**Values of volume per atom and lattice parameter c across crystals of the CdI2 type**

Below are calculated volume per atom and lattice parameter c for 10 crystals of the CdI2 type. The method throughout is vdW-DF-C09, and the code is SIESTA.

| crystal | volume per atom (Å³) | c (Å) |
|---|---|---|
| Cu2Ir | 12.562 | 6.29 |
| VS2 | 16.253 | 5.66 |
| TiS2 | 18.159 | 5.55 |
| NbS2 | 18.400 | 5.76 |
| TaS2 | 18.439 | 5.76 |
| GeSe2 | 22.183 | 5.73 |
| HfSe2 | 24.372 | 6.07 |
| VTe2 | 24.871 | 6.49 |
| BaSi2 | 25.098 | 5.23 |
| SnSe2 | 25.439 | 5.84 |

The volume per atom ranges from 12.562 Å³ for Cu2Ir up to 25.439 Å³ for SnSe2. In this table, the volume per atom and the lattice parameter c show no clear relation to each other. Look at VS2 16.253 Å³, NbS2 18.400 Å³, TaS2 18.439 Å³. One element is swapped for the next one down its group each time, and the volume per atom increases at every step. For the 3 entries that contain selenium, the mean volume per atom comes to 23.998 Å³. For all other entries it is 19.112 Å³.